Change in volume per atom and distance to the site's neighbours of point defects in crystals that contain platinum

This table gathers calculated values of the change in volume per atom and distance to the site's neighbours for 11 point defects in crystals that contain platinum. All of them come from MACE-MPA-0 calculations run in MACE.

\begin{tabular}{lrrrr}
\hline
crystal & crystal structure & defect & change in volume (\%) & mean distance to neighbours (Å) \\
\hline
PdPtSi2 & P4mm & Ge-doped, cell of 32 atoms & 0.8 & 2.578 \\
CoNi2PtSi4 & P2\_1/m & 12.5\% Zn & 1.5 & 2.578 \\
PtSi & Pnma & 12.5\% Zn & -0.1 & 2.655 \\
Cu3Pt2Ir & P3m1 & 12.5\% Ga & -0.2 & 2.697 \\
HgPt2Se3 & P-3m1 & 25\% Au & -0.2 & 2.719 \\
PtRu2 & Immm & Mn-doped, cell of 27 atoms & -0.1 & 2.728 \\
CuPt & R-3m & Au-doped, cell of 32 atoms & 0.6 & 2.732 \\
Al3CoPtRu & P4mm & Au-doped, cell of 24 atoms & 1.2 & 2.802 \\
MnPt3 & Cu3Au type & Sb-doped, cell of 32 atoms & 1.3 & 2.825 \\
ZnAu5Pt6 & P-6m2 & 6.67\% Ag & -0.1 & 2.872 \\
Na2Pt & Cmcm & Au-doped, +1.5\% biaxial strain in the (10-10) plane, cell of 24 atoms & 1.0 & 3.189 \\
\hline
\end{tabular}

Averaged over the 3 crystals that contain silicon, the distance to the site's neighbours is 2.604 Å. For the rest of the table the mean is 2.821 Å. No clear connection between the change in volume per atom and the distance to the site's neighbours can be seen in these results.